Computed effective electron mass, band gap and mean nearest-neighbour distance for crystals of space group P2_1/c

The values in this table come from r2SCAN calculations in VASP and cover the effective electron mass, band gap and mean nearest-neighbour distance of 9 crystals of space group P2_1/c. The formula alone fixes the mean atomic mass, so this column is not a calculated result.

```
crystal,mean atomic mass (u),electron mass (mₑ),band gap (eV),mean nearest-neighbour distance (Å)
MnHO2,21.99,1.560,0.2,1.3721
TiGeO4,30.75,1.280,1.9,1.8982
HfGeO4,52.52,0.451,3.3,1.9176
ZrGeO4,37.98,0.800,3.2,1.9212
Sn2O3,57.08,0.889,1.5,2.0833
Na3LuF6,35.79,0.564,6.4,2.1644
Na3YF6,27.19,0.588,7.6,2.1854
ZnP2,42.44,0.301,1.0,2.2381
KSb,80.43,0.438,0.9,3.2136
```

The table shows a tendency for the effective electron mass to decrease as the mean nearest-neighbour distance increases. Sn2O3 departs from this tendency: its mean nearest-neighbour distance is larger than that of HfGeO4 (2.0833 Å against 1.9176 Å), yet its effective electron mass is larger (0.889 mₑ against 0.451 mₑ).